# Calculated elastic constant C44, Young's modulus and mean nearest-neighbour distance of crystals of space group Fd-3m

For 10 crystals of space group Fd-3m, we calculated the elastic constant C44, Young's modulus and mean nearest-neighbour distance with PET-MAD-S 1.6 as implemented in UPET 0.3.1.

| crystal | C44 (GPa) | Young's modulus (GPa) | mean nearest-neighbour distance (Å) |
|---|---|---|---|
| SnO2 | 26 | 43.35 | 1.91 |
| CsW2N6 | 27 | 52.05 | 2.16 |
| SnSe2 | 30 | 56.57 | 2.72 |
| Al3Te4 | 32 | 60.84 | 2.72 |
| LiCd | 35 | 42.24 | 2.89 |
| WS2 | 40 | 94.43 | 2.42 |
| TiS2 | 40 | 82.16 | 2.43 |
| CsW2S6 | 47 | 108.94 | 2.51 |
| LiAl | 59 | 89.58 | 2.74 |
| LiGa | 60 | 91.34 | 2.68 |

The highest elastic constant C44 in the table belongs to LiGa, at 60 GPa, and the lowest elastic constant C44 to SnO2, at 26 GPa. Crystals with a higher elastic constant C44 tend to have a higher Young's modulus as well. A departure from this pattern appears for LiCd and CsW2N6. The elastic constant C44 is higher for LiCd (35 GPa) than for CsW2N6 (27 GPa), yet the Young's modulus is lower for LiCd (42.24 GPa) than for CsW2N6 (52.05 GPa). Averaged over the 3 crystals that contain lithium, the elastic constant C44 is 51 GPa, against 35 GPa for the rest.